Crystals of three elements: calculated mean nearest-neighbour distance, density of states near the Fermi level and density

Below are mean nearest-neighbour distance, density of states near the Fermi level and density of 10 crystals of three elements. They come from PBE calculations run in CP2K. The mean atomic mass column is derived from the formula alone.

| crystal | structure | mean nearest-neighbour distance (Å) | DOS within 0.2 eV of the Fermi level (states/eV per atom) | density (g/cm³) | mean atomic mass (u) |
|---|---|---|---|---|---|
| Sc3NiC4 | Immm | 1.8762 | 0.29 | 4.5 | 30 |
| VMnO4 | Cmmm | 1.9117 | 0.33 | 4.8 | 28 |
| Al4Ni3Pt | P4/mmm | 2.5326 | 0.43 | 7.8 | 60 |
| Nb2InC | P6_3/mmc | 2.4075 | 0.46 | 8.1 | 78 |
| Zr2WGe6 | C222 | 2.7074 | 0.29 | 8.5 | 89 |
| Bi2TeC | Cm | 2.5956 | 0.16 | 9.0 | 139 |
| Hf2Ti3N5 | C2/m | 2.1280 | 0.39 | 9.0 | 57 |
| TiTaC2 | Pmm2 | 2.2297 | 0.81 | 9.4 | 63 |
| TaNiSi | half-Heusler | 2.4520 | 0.72 | 9.8 | 89 |
| NiPt3Si4 | R3 | 2.4059 | 0.33 | 10.8 | 95 |

The density ranges from 4.5 g/cm³ for Sc3NiC4 to 10.8 g/cm³ for NiPt3Si4. Where the density is higher, the mean atomic mass is usually higher too.

One exception involves Hf2Ti3N5 and Nb2InC. Of the two, Hf2Ti3N5 has the higher density, 9.0 g/cm³ to 8.1 g/cm³. Its mean atomic mass, at 57 u, is lower than the 78 u of Nb2InC. Density equals mean atomic mass divided by volume per atom. For Nb2InC the volume per atom is 16.0 Å³. For Hf2Ti3N5 it is 10.5 Å³. This difference makes Nb2InC less dense than Hf2Ti3N5, even with its heavier atoms.